Below are 14 films that contain silver. For each, surface energy and mean nearest-neighbour distance were calculated with PET-OMat-S, using UPET.

```
crystal          crystal structure    film  surface energy (J/m²)  mean nearest-neighbour distance (Å)
Ni3Ag2Sn2(001)                C2/m  15.2 Å                  1.010                               2.5505
ZrAg(100)                   P4/nmm   5.2 Å                  1.517                               2.9253
AgInTe2(100)               P-42_1m  11.0 Å                  0.113                               2.7496
CoAg2Sn2(11-20)              P-6m2   8.8 Å                  0.808                               2.6694
AgW4(010)                     Fmmm   6.7 Å                  2.476                               2.6712
Ag2Au(10-11)             CdI2 type  12.0 Å                  0.675                               2.8981
InAgS2(11-20)                 R-3m   3.8 Å                  0.051                               2.3668
Li2AgSn2(001)             I4_1/amd  14.9 Å                  0.878                               2.7792
Ca2Ag7(001)                   Cmcm   7.1 Å                  0.705                               2.9232
ScAg(110)                CsCl type  12.2 Å                  1.027                               2.9007
AlAg(11-20)                WC type   8.9 Å                  0.839                               2.7148
CuAg3Sn2(010)                 Immm   4.2 Å                  0.645                               2.6910
CsAgCl2(001)                  Cmcm   5.5 Å                  0.099                               2.7884
Li2AgGe(110)               Heusler   8.7 Å                  0.565                               2.7022
```

The surface energy is highest for AgW4(010) (2.476 J/m²) and lowest for InAgS2(11-20) (0.051 J/m²). The mean nearest-neighbour distance varies without clear relation to the surface energy.